# Results for germanium-doped crystals: change in volume per atom, substitution energy and distance to the site's neighbours

The following table contains calculated change in volume per atom, substitution energy and distance to the site's neighbours for 11 germanium-doped crystals. The calculations were done with PBE in the unnamed plane-wave code.

| crystal | crystal structure | defect | change in volume (%) | substitution energy (eV) | mean distance to neighbours (Å) |
|---|---|---|---|---|---|
| AlInBiAs | R3m | Ge-doped, cell of 28 atoms | 0.2 | 1.021 | 2.61 |
| Nb4AsP3 | Cc | Ge-doped, cell of 32 atoms | 0.6 | 1.675 | 2.63 |
| TiSi | Pnma | Ge-doped, cell of 32 atoms | 0.5 | 0.428 | 2.62 |
| Al2Ga2InSb5 | R3m | Ge-doped, cell of 40 atoms | −1.2 | 0.645 | 2.52 |
| Co3NiSi8 | Pmmm | Ge-doped, cell of 24 atoms | 1.0 | 0.729 | 2.37 |
| GaN | wurtzite | Ge-doped, cell of 36 atoms | 1.1 | 2.076 | 1.92 |
| Ga4Bi3Sb | I4mm | Ge-doped, cell of 32 atoms | −1.3 | 0.417 | 2.71 |
| InAg3 | Cu3Au type | Ge-doped, cell of 32 atoms | −0.3 | 0.542 | 2.97 |
| TaNbP2 | Imm2 | Ge-doped, cell of 36 atoms | 0.6 | 1.753 | 2.60 |
| SrSi2 | P4_132 | Ge-doped, cell of 24 atoms | 0.7 | −0.076 | 2.48 |
| La3Sn4 | Cmcm | Ge-doped, cell of 28 atoms | −1.2 | 0.021 | 3.26 |

The change in volume per atom and the distance to the site's neighbours mostly move in opposite directions in this table: a larger change in volume per atom usually goes with a smaller distance to the site's neighbours. For Ge-doped Nb4AsP3 and Ge-doped Al2Ga2InSb5, the trend is reversed: Ge-doped Nb4AsP3 has the larger change in volume per atom of the two (0.6 % and −1.2 %), but the distance to the site's neighbours of Ge-doped Nb4AsP3 (2.63 Å) is larger than that of Ge-doped Al2Ga2InSb5 (2.52 Å). The mean distance to the site's neighbours is 2.38 Å among the 3 crystals that contain gallium and 2.69 Å among the others. I obtain the largest distance to the site's neighbours for Ge-doped La3Sn4, with 3.26 Å, and the smallest for Ge-doped GaN, with 1.92 Å.